## Crystals that contain nitrogen: minimum direct gaps

I ran r2SCAN0 calculations in VASP 6.6.1 on 11 crystals that contain nitrogen, and the table below collects their minimum direct gaps. All calculations start from structures relaxed with PBEsol. Unlike the other columns, the mean atomic mass follows from the formula alone.

```json
[
  {"crystal": "Rb2Ti2Au2PN3 (Fmm2)", "minimum direct gap (eV)": 2.0, "mean atomic mass (u)": 73},
  {"crystal": "InAlN2 (Pmc2_1)", "minimum direct gap (eV)": 3.6, "mean atomic mass (u)": 42},
  {"crystal": "Y2ScGaN4 (P4mm)", "minimum direct gap (eV)": 2.4, "mean atomic mass (u)": 44},
  {"crystal": "Y2ScGaN4 (P2/m)", "minimum direct gap (eV)": 2.6, "mean atomic mass (u)": 44},
  {"crystal": "GaAl3N4 (P-43m)", "minimum direct gap (eV)": 5.8, "mean atomic mass (u)": 26},
  {"crystal": "Sc3GaN4 (P-43m)", "minimum direct gap (eV)": 4.4, "mean atomic mass (u)": 33},
  {"crystal": "ScAlN2 (P3m1)", "minimum direct gap (eV)": 5.7, "mean atomic mass (u)": 25},
  {"crystal": "Si3N4 (P31c)", "minimum direct gap (eV)": 7.3, "mean atomic mass (u)": 20},
  {"crystal": "AlIn4BN6 (P3m1)", "minimum direct gap (eV)": 2.0, "mean atomic mass (u)": 48},
  {"crystal": "Sc3AlN4 (Cmmm)", "minimum direct gap (eV)": 2.3, "mean atomic mass (u)": 27},
  {"crystal": "Y3InN4 (Pm-3m)", "minimum direct gap (eV)": 1.5, "mean atomic mass (u)": 55}
]
```

I find the largest minimum direct gap for Si3N4 (7.3 eV) and the smallest for Y3InN4 (1.5 eV). Where the minimum direct gap is larger, the mean atomic mass is usually lower. Compare InAlN2 with Sc3AlN4: InAlN2 has the larger minimum direct gap (3.6 eV versus 2.3 eV), but a mean atomic mass (42 u) that is higher than that of Sc3AlN4 (27 u).